Formation energy, volume per atom and density across crystals that contain sulfur

Using the unnamed code with PBE+D3(BJ), we obtained the formation energy, volume per atom and density of 13 crystals that contain sulfur, listed in the table below. No calculation was needed for the mean atomic mass, which follows from the formula.

| crystal | structure | mean atomic mass (u) | formation energy (eV/atom) | volume per atom (Å³) | density (g/cm³) |
|---|---|---|---|---|---|
| Re2Se3S | P-3m1 | 107 | −0.18 | 18.27 | 9.72 |
| In8Te2Se3S3 | P3m1 | 94 | −0.45 | 29.44 | 5.31 |
| Ta2SeS3 | P3m1 | 90 | −1.09 | 19.09 | 7.79 |
| Sn4Se3S5 | P3m1 | 73 | −0.21 | 22.41 | 5.38 |
| NbSnSe2S2 | P-6m2 | 72 | −0.55 | 21.36 | 5.62 |
| NbSn2Se2S4 | P3m1 | 69 | −0.62 | 22.02 | 5.17 |
| Ti2Se3S | P3m1 | 61 | −1.20 | 19.91 | 5.07 |
| VMnSe2S2 | P-6m2 | 55 | −0.63 | 17.29 | 5.25 |
| Al6Se5S | Cm | 49 | −0.70 | 24.01 | 3.39 |
| Ti4Se3S5 | P3m1 | 49 | −1.17 | 19.27 | 4.23 |
| Mo2S3O3 | Cmm2 | 42 | −0.99 | 22.03 | 3.17 |
| SiGeS4 | Pccm | 38 | −0.56 | 24.63 | 2.57 |
| CuC2S2N2 | P-1 | 26 | 0.25 | 16.96 | 2.51 |

We find no clear link between the formation energy and the mean atomic mass for this set of crystals. Of all entries, CuC2S2N2 has the highest formation energy, 0.25 eV/atom, and Ti2Se3S the lowest, −1.20 eV/atom.